# Films that contain tellurium compared by net spin moment per atom and density of states near the Fermi level

Listed below are 7 films that contain tellurium with their net spin moment per atom and density of states near the Fermi level, each worked out in VASP 6.6.1 with PBEsol.

\begin{tabular}{lrrrr}
\hline
crystal & crystal structure & film & net moment per atom (μB) & DOS within 0.2 eV of the Fermi level (states/eV per atom) \\
\hline
Mn2TeSe(11-20) & R3m & 6.3 Å & 2.326 & 0.591 \\
Mn3FeTe4(10-10) & P-3m1 & 10.6 Å & 1.567 & 0.792 \\
Cr3Te4(110) & C2/m & 11.2 Å & 1.429 & 0.372 \\
CrAgTe2(11-20) & P-3m1 & 4.2 Å & 0.750 & 0.510 \\
PrSbTe(100) & P4/nmm & 4.3 Å & 0.667 & 2.211 \\
CrPtTe2(11-20) & P-3m1 & 4.2 Å & 0.591 & 0.497 \\
V2Te2S(11-20) & P-6m2 & 7.5 Å & 0.105 & 0.526 \\
\hline
\end{tabular}

Looking down the net spin moment per atom column, the largest value belongs to Mn2TeSe(11-20) (2.326 μB) and the smallest to V2Te2S(11-20) (0.105 μB). Knowing the net spin moment per atom of a crystal here tells you little about its density of states near the Fermi level.